Results: densities of crystals of space group C2/m that contain ruthenium

This section reports the densities of 10 crystals of space group C2/m that contain ruthenium. The values were calculated with Quantum ESPRESSO 7.5, using PBEsol. The mean atomic mass in the table is not a calculated result but follows from the chemical formula.

```
crystal,density (g/cm³),mean atomic mass (u)
Ca2ScRuO6,4.54,32
Co3RuSi8,5.33,42
NiRuSi4,5.53,45
Al6CuRu2,5.73,48
CoNiRu,10.55,73
Ru3Mo5,11.09,98
RhRu2,12.60,102
Ta4Ru2N3,14.30,108
AgIrRu2,14.60,126
Ta5NbRu6,14.31,134
```

Of the crystals listed, AgIrRu2 has the highest density, 14.60 g/cm³, and Ca2ScRuO6 has the lowest density, 4.54 g/cm³. In general, the mean atomic mass is higher where the density is higher. Compare AgIrRu2 and Ta5NbRu6: the density is higher for AgIrRu2 (14.60 g/cm³ against 14.31 g/cm³), whereas the mean atomic mass of AgIrRu2 is lower (126 u against 134 u). This does not follow the tendency.